### Computed band gap and formation energy for crystals that contain oxygen

This table gives calculated values, not measured ones: the band gap and formation energy of 13 crystals that contain oxygen, obtained with PBEsol in GPAW 26.7.0.

```json
[
  {"crystal": "MgAs2O6", "structure": "Cmmm", "band gap (eV)": 0.24, "formation energy (eV/atom)": -1.5223},
  {"crystal": "CaNbO3", "structure": "R-3c", "band gap (eV)": 0.00, "formation energy (eV/atom)": -2.8917},
  {"crystal": "ZrTeO", "structure": "I-4m2", "band gap (eV)": 0.00, "formation energy (eV/atom)": -1.1458},
  {"crystal": "HfWO5", "structure": "Pmn2_1", "band gap (eV)": 0.78, "formation energy (eV/atom)": -2.6345},
  {"crystal": "Sr2ScNbO6", "structure": "I4/mmm", "band gap (eV)": 2.72, "formation energy (eV/atom)": -3.1977},
  {"crystal": "SiPbC2O8", "structure": "P3m1", "band gap (eV)": 0.00, "formation energy (eV/atom)": -0.7494},
  {"crystal": "ReW2TeO12", "structure": "Pmmm", "band gap (eV)": 0.00, "formation energy (eV/atom)": -1.6958},
  {"crystal": "NaAgH2O2", "structure": "Pma2", "band gap (eV)": 1.35, "formation energy (eV/atom)": -0.9155},
  {"crystal": "Fe3SO6", "structure": "R3", "band gap (eV)": 0.00, "formation energy (eV/atom)": -0.9558},
  {"crystal": "Ba2TaAsO6", "structure": "P4/mmm", "band gap (eV)": 0.00, "formation energy (eV/atom)": -2.5301},
  {"crystal": "Sr2ZrOsO6", "structure": "P4/mmm", "band gap (eV)": 0.00, "formation energy (eV/atom)": -2.5576},
  {"crystal": "HfTa3O8", "structure": "Cmmm", "band gap (eV)": 0.00, "formation energy (eV/atom)": -2.6586},
  {"crystal": "NbVSb2O10", "structure": "Pm", "band gap (eV)": 0.91, "formation energy (eV/atom)": -1.7607}
]
```

The highest formation energy belongs to SiPbC2O8 (-0.7494 eV/atom), the lowest to Sr2ScNbO6 (-3.1977 eV/atom). The formation energy does not follow the band gap in any clear way here.